For 9 crystals of three elements, the refractive index and effective electron mass given here were obtained from PBE calculations carried out with VASP.

| crystal | long-wavelength refractive index | electron mass (mₑ) |
|---|---|---|
| Ga3InO6 (R3) | 2.171 | 0.184 |
| Hf3GeO8 (P-43m) | 2.218 | 1.454 |
| Cs2SnCl6 (Fm-3m) | 1.644 | 0.677 |
| AlBN2 (P3m1) | 2.215 | 0.505 |
| WSO6 (R-3) | 2.638 | 1.005 |
| SiGeO4 (P-42_1m) | 1.986 | 0.325 |
| AsH4F (P6_3mc) | 1.282 | 0.594 |
| Yb2SO (P4/mmm) | 2.200 | 0.350 |
| NaNO3 (R3m) | 1.507 | 1.814 |

- The values give no clear sign that the effective electron mass depends on the refractive index here.
- Although the refractive index of Hf3GeO8 (2.218) is almost equal to that of AlBN2 (2.215), their effective electron masses differ markedly, at 1.454 mₑ and 0.505 mₑ.
- Of all the crystals in the table, NaNO3 shows the largest effective electron mass (1.814 mₑ) and Ga3InO6 the smallest (0.184 mₑ).